Table of lattice thermal conductivity at 300 K, elastic constant C11 and shear modulus for crystals that contain phosphorus

For 10 crystals that contain phosphorus, PET-OMat-S calculations in UPET yield the lattice thermal conductivity at 300 K, elastic constant C11 and shear modulus shown in the table.

```
crystal        structure  lattice thermal conductivity at 300 K (W/(m K))  C11 (GPa)  shear modulus (GPa)
In3AsP2            P-4m2                                            27.89        100                   29
Ga6SbP5             P3m1                                            16.29        121                   41
Al3As2P            I-4m2                                            45.30        135                   42
GaB3P4             P-43m                                            78.29        231                   97
Al7Sb2As2P3          R3m                                            19.09        115                   36
AlP          zinc blende                                            91.40        126                   48
In6SbP5             P3m1                                             8.64         87                   26
B2SbP              P-4m2                                           174.90        259                  101
AlGaBP3             P3m1                                            23.94        165                   57
Al2GaP3            I-4m2                                            40.74        152                   48
```

A higher shear modulus usually goes with a higher lattice thermal conductivity at 300 K in this set. AlGaBP3 and Al3As2P go the other way. AlGaBP3 has the higher shear modulus, 57 GPa against 42 GPa, and still its lattice thermal conductivity at 300 K is lower, 23.94 W/(m K) against 45.30 W/(m K). The 3 crystals that contain boron have a mean lattice thermal conductivity at 300 K of 92.38 W/(m K), the others 35.62 W/(m K). At 174.90 W/(m K), the lattice thermal conductivity at 300 K of B2SbP is the highest in the set. In6SbP5 has the lowest, 8.64 W/(m K).